Table of minimum optical phonon frequency, formation energy and maximum zone-centre phonon frequency without LO shift, crystals that contain rhodium

The table holds calculated minimum optical phonon frequency, formation energy and maximum zone-centre phonon frequency without LO shift of 20 crystals that contain rhodium. Method: PBEsol. Program: unnamed code.

| crystal | min. optical phonon at Γ (cm⁻¹) | formation energy (eV/atom) | max. phonon at Γ, no LO shift (cm⁻¹) |
|---|---|---|---|
| Sr4TaRhO8 (C2/m) | −121.34 | −2.6407 | 851 |
| GaRh3Ge2 (P6/mmm) | −118.31 | −0.4811 | 304 |
| Ag3Rh (P-6m2) | 52.47 | 0.1425 | 203 |
| LaRh3Si2 (P6/mmm) | 61.26 | −1.0575 | 404 |
| Hf2Al3Rh (R-3m) | 107.48 | −0.6746 | 478 |
| Al2CuRh3 (P4/mmm) | 116.45 | −0.7206 | 371 |
| NiRhRu2 (P3m1) | 119.04 | 0.0472 | 281 |
| Al3Rh2Ru (P4/mmm) | 121.35 | −0.9700 | 397 |
| TaRh3 (Cu3Au type) | 130.70 | −0.6226 | 229 |
| VRh3 (Cu3Au type) | 133.97 | −0.3971 | 234 |
| Al4CoNi2Rh (Pmmm) | 135.68 | −0.7397 | 414 |
| HfRhBi (half-Heusler) | 137.26 | −0.6558 | 188 |
| Cu2PtRh (I-4m2) | 140.30 | 0.0090 | 236 |
| TiAl2Rh (P4/mmm) | 145.52 | −0.6373 | 388 |
| ZrRh3 (Cu3Au type) | 157.19 | −0.6961 | 215 |
| NiRh2 (Immm) | 159.99 | 0.0338 | 234 |
| Cu2AgRh (Heusler) | 161.02 | 0.1389 | 216 |
| Al2NiRh (Heusler) | 168.63 | −0.8266 | 335 |
| CrRh3 (Cu3Au type) | 170.06 | −0.1175 | 236 |
| PtRhSi (half-Heusler) | 212.59 | −0.8273 | 361 |

Crystals with a higher formation energy mostly have a lower maximum zone-centre phonon frequency without LO shift. Compare NiRhRu2 and HfRhBi. For NiRhRu2, the formation energy is 0.0472 eV/atom, for HfRhBi it is −0.6558 eV/atom. So the formation energy of NiRhRu2 is higher. But the maximum zone-centre phonon frequency without LO shift of NiRhRu2, 281 cm⁻¹, is higher than that of HfRhBi, 188 cm⁻¹. The formation energy is highest for Ag3Rh (0.1425 eV/atom) and lowest for Sr4TaRhO8 (−2.6407 eV/atom).

In the table below, negative frequencies stand for imaginary ones. Any imaginary frequency shows that the structure is unstable in this form.